The table below lists the mean nearest-neighbour distances of 9 crystals that contain selenium, calculated at the MACE-MPA-0+D3(BJ) level with MACE. Unlike the other columns, the mean atomic mass was obtained from the formula rather than from the calculations.

```
crystal       structure  mean atomic mass (u)  mean nearest-neighbour distance (Å)
AlGaCu2Se2S2         C2                  55.7                                2.311
MgCdSe2            P3m1                  73.7                                2.595
AlInSe2              Cm                  74.9                                2.490
Ga8Te2Se5S           Pm                  77.5                                2.459
GaIn3Se4           P3m1                  91.3                                2.616
Cd2Hg2TeSeS2         Pm                 112.1                                2.615
BiSb3Te3Se2S         Cm                 114.7                                2.876
PtSnSe            P2_13                 130.9                                2.608
Bi5SbTe8Se           Cm                 151.1                                3.061
```

In general, a larger mean nearest-neighbour distance goes along with a higher mean atomic mass in this set. For MgCdSe2 and Ga8Te2Se5S the tendency does not hold. With 2.595 Å, the mean nearest-neighbour distance of MgCdSe2 is larger than the 2.459 Å of Ga8Te2Se5S, yet its mean atomic mass, 73.7 u, is lower than 77.5 u. Of all entries, Bi5SbTe8Se shows the largest mean nearest-neighbour distance, 3.061 Å, and AlGaCu2Se2S2 the smallest, 2.311 Å.